Crystals that contain caesium compared by mean nearest-neighbour distance and elastic constant C11

Using UPET and PET-OMAD-S, I worked out the mean nearest-neighbour distance and elastic constant C11 of 12 crystals that contain caesium. The results are gathered in the table.

```
crystal              mean nearest-neighbour distance (Å)  C11 (GPa)
CsW2N6 (Fd-3m)                                    2.1322        118
CsTi2PC (P4mm)                                    2.3774         97
Cs2AlInCl6 (Fm-3m)                                2.6810         51
Cs2GaTlCl6 (P4/mmm)                               2.7869         47
Cs2ScTlCl6 (P4/mmm)                               2.7904         43
CsScSe2 (R-3m)                                    2.9144         72
Cs2SnPbCl6 (P4/mmm)                               2.9972         37
CsYSe2 (R-3m)                                     3.0317         65
CsIn4Se3 (P4/mmm)                                 3.0511         30
Cs2InAgI6 (P4/mmm)                                3.1204         40
Cs2SnI6 (Fm-3m)                                   3.1373         16
Cs5Br4Cl (I4/m)                                   3.5151         26
```

Of all the crystals in the table, Cs5Br4Cl has the largest mean nearest-neighbour distance, 3.5151 Å. The smallest mean nearest-neighbour distance, 2.1322 Å, belongs to CsW2N6. As a rule of thumb, the elastic constant C11 and the mean nearest-neighbour distance pull in opposite directions here: where the elastic constant C11 is higher, the mean nearest-neighbour distance tends to be smaller. CsYSe2 and Cs2ScTlCl6 break the pattern. With 65 GPa, CsYSe2 has the higher elastic constant C11 (against 43 GPa for Cs2ScTlCl6), while its mean nearest-neighbour distance of 3.0317 Å is larger than the 2.7904 Å of Cs2ScTlCl6.